Listed here are 11 crystals of space group C2/m together with their density, volume per atom and band gap. The values come from r2SCAN+rVV10 calculations run in VASP.

| crystal | density (g/cm³) | volume per atom (Å³) | band gap (eV) |
|---|---|---|---|
| AlBN2 | 2.5 | 10.908 | 3.453 |
| NiPS3 | 3.3 | 18.445 | 1.395 |
| CoPS3 | 3.6 | 17.397 | 0.000 |
| GaBN2 | 4.0 | 11.148 | 2.759 |
| PtSn3S8 | 5.1 | 22.039 | 1.337 |
| SnSeS | 5.1 | 24.765 | 1.223 |
| InBN2 | 5.8 | 10.935 | 0.444 |
| Zr2HfSnSe8 | 5.9 | 25.949 | 0.287 |
| PtMoS4 | 6.2 | 18.825 | 0.000 |
| Ti2WSe6 | 6.5 | 21.410 | 0.000 |
| TaWSeS3 | 7.6 | 19.547 | 0.000 |

Crystals with a higher density tend to have a smaller band gap. For InBN2 and CoPS3, the relation is reversed. The density of InBN2 is higher (5.8 g/cm³ against 3.6 g/cm³), but its band gap is larger (0.444 eV against 0.000 eV). Consider AlBN2 3.453 eV, GaBN2 2.759 eV, InBN2 0.444 eV. Here a single element moves down its group, and each step gives a lower value of the band gap.